# Distance to the site's neighbours, substitution energy and maximum atomic spin moment of point defects in crystals that contain nickel

For 16 point defects in crystals that contain nickel the distance to the site's neighbours, substitution energy and maximum atomic spin moment were computed with r2SCAN, using the unnamed plane-wave code, and the results are listed below.

| crystal | crystal structure | defect | mean distance to neighbours (Å) | substitution energy (eV) | max. spin moment of an atom (μB) |
|---|---|---|---|---|---|
| Ni | fcc | Re-doped, cell of 27 atoms | 2.473 | 0.5 | 0.839 |
| Al4CoNi3 | P4/mmm | Fe-doped, cell of 64 atoms | 2.460 | 0.7 | 1.211 |
| Ni3O8 | R-3 | S-doped, cell of 33 atoms | 1.592 | 0.8 | 1.396 |
| NiBr2 | – | S-doped, sheet, cell of 36 atoms | 2.291 | 1.8 | 1.536 |
| TiNiO3 | R-3 | F-doped, cell of 40 atoms | 2.151 | 0.2 | 1.642 |
| GeNi2O4 | spinel | Pb-doped, cell of 28 atoms | 2.075 | 3.0 | 1.663 |
| Ni2SiO4 | spinel | Pt-doped, cell of 28 atoms | 2.226 | 4.4 | 1.694 |
| AlNi | R-3m | Fe-doped, +1.6% biaxial strain in the (0001) plane, cell of 32 atoms | 2.650 | 0.8 | 2.383 |
| MnNiF6 | R-3 | Mg-doped, cell of 32 atoms | 1.967 | 1.1 | 2.647 |
| Ni9Sn2Sb | P4/mmm | Fe-doped, cell of 48 atoms | 2.622 | 0.6 | 2.781 |
| Ni8Ge | I4/mmm | Fe-doped, cell of 27 atoms | 2.476 | -0.2 | 3.100 |
| FeNi3 | Cu3Au type | Rh-doped, cell of 32 atoms | 2.516 | 0.8 | 3.237 |
| FeNi4Pd2Pt | P4mm | Ir-doped, cell of 32 atoms | 2.622 | 0.6 | 3.274 |
| FeNi | P4/mmm | Mn-doped, cell of 32 atoms | 2.534 | 0.0 | 3.491 |
| MnNi | CsCl type | Au-doped, cell of 32 atoms | 2.627 | 0.7 | 3.883 |
| FeNiPt2 | P4/mmm | Mn-doped, cell of 32 atoms | 2.718 | -0.8 | 3.986 |

Of all the entries, Mn-doped FeNiPt2 comes out with the largest maximum atomic spin moment (3.986 μB) and Re-doped Ni with the smallest (0.839 μB). If you compare distances to the site's neighbours and maximum atomic spin moments, the crystals with the larger distances to the site's neighbours mostly also have the larger maximum atomic spin moments. Re-doped Ni goes against this. Its distance to the site's neighbours is larger than that of Mg-doped MnNiF6 (2.473 Å against 1.967 Å), yet its maximum atomic spin moment is smaller (0.839 μB against 2.647 μB). A similar case is Fe-doped Al4CoNi3 against Pb-doped GeNi2O4. The distance to the site's neighbours of Fe-doped Al4CoNi3 is larger (2.460 Å versus 2.075 Å), but its maximum atomic spin moment of 1.211 μB is smaller than the 1.663 μB of Pb-doped GeNi2O4. A similar distance to the site's neighbours does not mean a similar maximum atomic spin moment. Re-doped Ni has 2.473 Å and Rh-doped FeNi3 has 2.516 Å, yet the maximum atomic spin moments are 0.839 μB and 3.237 μB. The defects are neutral, and their energies are for atoms exchanged with the pure elements.